For each of 10 crystals that contain bismuth the table gives Poisson's ratio, maximum zone-centre phonon frequency without LO shift and bulk modulus from PET-OMat-S+D3(BJ) calculations run in UPET 0.3.1.

```
crystal       structure  Poisson's ratio  max. phonon at Γ, no LO shift (cm⁻¹)  bulk modulus (GPa)
Ag2BiAsS4          C2/m           0.3529                                   273                73.4
In4Bi2Te8Se          Cm           0.3449                                   157                35.6
Bi2Sb2Te5Se        P2/m           0.3086                                   160                39.2
Bi4Sb2Te9          C2/m           0.3015                                   152                36.9
Bi5SbTe7Se2        P3m1           0.2999                                   165                38.4
Bi3SbTe5Se           Cm           0.2862                                   159                36.2
Al5BiSb4            R3m           0.2761                                   328                51.7
Bi2Sb2Te3Se3         Pm           0.2749                                   171                33.8
Bi2I5Br              Cm           0.2640                                   145                10.2
BiSb3Te4Se2          Cm           0.2490                                   175                26.9
```

No crystal in the table exceeds Ag2BiAsS4 in Poisson's ratio (0.3529), and none falls below BiSb3Te4Se2 (0.2490). On the whole, the Poisson's ratio is higher for crystals whose bulk modulus is higher. The tendency fails for Al5BiSb4 compared with In4Bi2Te8Se. Its bulk modulus is higher (51.7 GPa against 35.6 GPa), but its Poisson's ratio is lower (0.2761 against 0.3449). Crystals that contain antimony (7 in the table) average 0.2852 in Poisson's ratio, while the others average 0.3206.